Table 1 lists the minimum direct gap and elastic constant C44 of 11 crystals that contain nitrogen. I calculated all values with PBE+D3(BJ) in VASP. The present results do not establish that every crystal considered here can be synthesized. Some of them are known only from calculations.

| crystal | minimum direct gap (eV) | C44 (GPa) |
|---|---|---|
| Zn2IN (P3m1) | 0.22 | 1.4 |
| InBAsN (P-6m2) | 0.70 | 1.4 |
| ZnSiN2 (P3m1) | 0.73 | 72.5 |
| MgSiN2 (R3m) | 1.59 | 56.5 |
| GaN (zinc blende) | 1.68 | 148.9 |
| CaMgHN (I4_1md) | 1.68 | 55.9 |
| GaN (wurtzite) | 1.85 | 89.9 |
| ZrHfI2N2 (R3m) | 1.94 | 11.1 |
| Zr2BrN2Cl (R3m) | 2.09 | 9.8 |
| LiAsNF (R3m) | 2.41 | 2.5 |
| Hf2BrN2Cl (R3m) | 2.46 | 9.9 |

Knowing the minimum direct gap of a crystal here gives no clear indication of its elastic constant C44.